**Computed band gap, formation energy, density and mean nearest-neighbour distance across crystals of four elements**

Calculations with r2SCAN, carried out in the unnamed plane-wave code, give the band gap, formation energy, density and mean nearest-neighbour distance of the 12 crystals of four elements listed below.

| crystal | band gap (eV) | formation energy (eV/atom) | density (g/cm³) | mean nearest-neighbour distance (Å) |
|---|---|---|---|---|
| Sr4TiSnO8 (C2/m) | 3.7 | -2.993 | 5.39 | 2.114 |
| BaTi2PbO6 (Amm2) | 2.8 | -2.974 | 6.95 | 2.019 |
| HfSiGe2O8 (Cmm2) | 3.1 | -2.453 | 6.83 | 1.848 |
| Cs3SrPb2Cl9 (P-3m1) | 3.8 | -2.052 | 3.69 | 3.066 |
| AgGeBO4 (I-4) | 2.3 | -1.696 | 5.08 | 1.641 |
| ScSnSe2I (I-4m2) | 0.8 | -1.027 | 4.45 | 2.763 |
| TaNb2CN2 (Imm2) | 0.0 | -1.014 | 10.26 | 2.166 |
| ScAlIn4As6 (P3m1) | 0.9 | -0.526 | 4.93 | 2.593 |
| CdCu2SiSe4 (Ama2) | 0.0 | -0.348 | 5.30 | 2.368 |
| La2Ga5In5Co (I-4m2) | 0.0 | -0.329 | 7.00 | 2.744 |
| AlSb4As3P2 (I-4m2) | 0.0 | 0.231 | 4.72 | 2.630 |
| Al2GaB3Sb6 (P3m1) | 0.0 | 0.232 | 5.23 | 2.407 |

Taken on their own, the 4 crystals that contain oxygen give a mean band gap of 3.0 eV, against 0.7 eV for the rest. On the whole, a higher formation energy goes with a smaller band gap in this table. For Cs3SrPb2Cl9 and BaTi2PbO6 the tendency does not hold. With -2.052 eV/atom, the formation energy of Cs3SrPb2Cl9 is higher than the -2.974 eV/atom of BaTi2PbO6, yet its band gap, 3.8 eV, is larger than 2.8 eV.